We calculated the minimum optical phonon frequency, lattice parameter c, density and maximum zone-centre phonon frequency without LO shift of 8 crystals with the wurtzite structure with HSE06, using VASP 6.6.1. The results are shown in the table below.

```
crystal  min. optical phonon at Γ (cm⁻¹)   c (Å)  density (g/cm³)  max. phonon at Γ, no LO shift (cm⁻¹)
BP                                223.74  5.2714            3.007                                   839
MgTe                               41.29  7.4391            3.744                                   264
CdS                                47.59  6.7798            4.693                                   297
CdSe                               36.34  7.0896            5.473                                   184
ZnTe                               43.83  7.1273            5.528                                   177
ZnO                               102.39  5.2358            5.614                                   550
CdTe                               27.35  7.5968            5.638                                   142
GaN                               146.75  5.1793            6.111                                   705
```

It is natural to ask whether the maximum zone-centre phonon frequency without LO shift and the density are linked. For the crystals in this table, there is no clear sign that they are. Consider the series CdS 4.693 g/cm³, CdSe 5.473 g/cm³, CdTe 5.638 g/cm³. Only one element changes here, each time to the next one down the same group, and the density goes up at each step.